# Crystals of space group R-3: band gaps

The following table collects calculated band gaps for 9 crystals of space group R-3. We obtain them with BLYP in Quantum ESPRESSO. Before these calculations, the crystal structures were relaxed with PBEsol. The formula alone fixes the mean atomic mass, so this column does not depend on the calculations.

```
crystal,band gap (eV),mean atomic mass (u)
NaPF6,7.4,20.99
NaAsF6,5.3,26.49
La2ScAlO6,4.5,44.58
NaNbO3,4.2,32.78
LiNbO3,4.0,29.57
CdTiO3,3.1,41.65
NaBiF6,3.1,43.24
CdSnO3,1.2,55.82
NaMo6Se8,0.0,82.03
```

The mean atomic mass and the band gap tend to move in opposite directions: a higher mean atomic mass usually comes with a smaller band gap. La2ScAlO6 runs against this tendency: its mean atomic mass is higher than that of LiNbO3 (44.58 u against 29.57 u), yet its band gap is larger (4.5 eV against 4.0 eV). If we average over the 3 crystals that contain fluorine, we obtain a band gap of 5.3 eV. The remaining crystals give 2.8 eV. The band gaps here come from BLYP, which usually gives smaller values than measurements do.